## Computed formation energy and density of states near the Fermi level of crystals of space group Ima2

I ran PBEsol calculations in GPAW for 16 crystals of space group Ima2, and the table gives their formation energy and density of states near the Fermi level. The mean atomic mass column is derived from the formulas, not from the calculations.

```
crystal	formation energy (eV/atom)	mean atomic mass (u)	DOS within 0.2 eV of the Fermi level (states/eV per atom)
FeSiPb	0.21	97.04	0.540
InFePb	0.17	125.95	0.855
CdCuGe	0.07	82.86	0.323
Hg2TeS	0.06	140.21	0.382
ZrWC	0.01	95.69	0.460
ZrFePb	0.00	118.09	0.793
CoPdB	-0.07	58.72	0.954
RhPbBi	-0.13	173.03	0.581
FePtB	-0.13	87.25	0.727
FeSiGe	-0.26	52.19	0.469
CoNiB	-0.29	42.81	1.004
FeNiB	-0.29	41.78	0.790
FeCoB	-0.34	41.86	0.727
LuZnSn	-0.41	119.69	0.538
HfTaSi	-0.69	129.17	0.530
SrTaP2Cl	-0.97	73.19	0.188
```

The mean atomic mass does not follow the density of states near the Fermi level in any clear way here. A pair with almost equal density of states near the Fermi level is ZrFePb and FeNiB, at 0.793 states/eV per atom and 0.790 states/eV per atom. Their mean atomic mass differs clearly, at 118.09 u and 41.78 u.